# Comparison of lattice parameter a, density and band gap across crystals with the cubic perovskite structure that contain oxygen

Calculations with LDA in Quantum ESPRESSO were carried out for 9 crystals with the cubic perovskite structure that contain oxygen, and the resulting lattice parameter a, density and band gap are tabulated below. The mean atomic mass is not a result of the calculations but follows directly from the chemical formula.

| crystal | a (Å) | density (g/cm³) | mean atomic mass (u) | band gap (eV) |
|---|---|---|---|---|
| YCuO3 | 3.696 | 6.59 | 40.09 | 0.00 |
| TiSnO3 | 3.864 | 6.18 | 42.91 | 0.96 |
| PbTiO3 | 3.882 | 8.60 | 60.61 | 1.54 |
| NaNbO3 | 3.912 | 4.55 | 32.78 | 1.67 |
| KNbO3 | 3.954 | 4.84 | 36.00 | 1.55 |
| HfGeO3 | 4.033 | 7.57 | 59.82 | 1.49 |
| CsNbO3 | 4.066 | 6.76 | 54.76 | 1.30 |
| HfPbO3 | 4.084 | 10.57 | 86.74 | 2.39 |
| PbZrO3 | 4.109 | 8.29 | 69.28 | 2.37 |

The highest density in the table is found for HfPbO3, at 10.57 g/cm³, and the lowest density for NaNbO3, at 4.55 g/cm³. Crystals with a higher mean atomic mass are generally found to have a higher density as well, although the trend is not followed in every case. If TiSnO3 is compared with YCuO3, the tendency is seen to be reversed. The mean atomic mass of TiSnO3 (42.91 u) is higher than that of YCuO3 (40.09 u), whereas its density (6.18 g/cm³) is lower than that of YCuO3 (6.59 g/cm³). That TiSnO3 is less dense than YCuO3 follows from the volumes per atom, 11.534 Å³ and 10.097 Å³. The larger volume of TiSnO3 outweighs the effect of its heavier atoms. Averaged over the 3 crystals that contain lead, the density comes to 9.15 g/cm³, against 6.08 g/cm³ for the crystals that do not.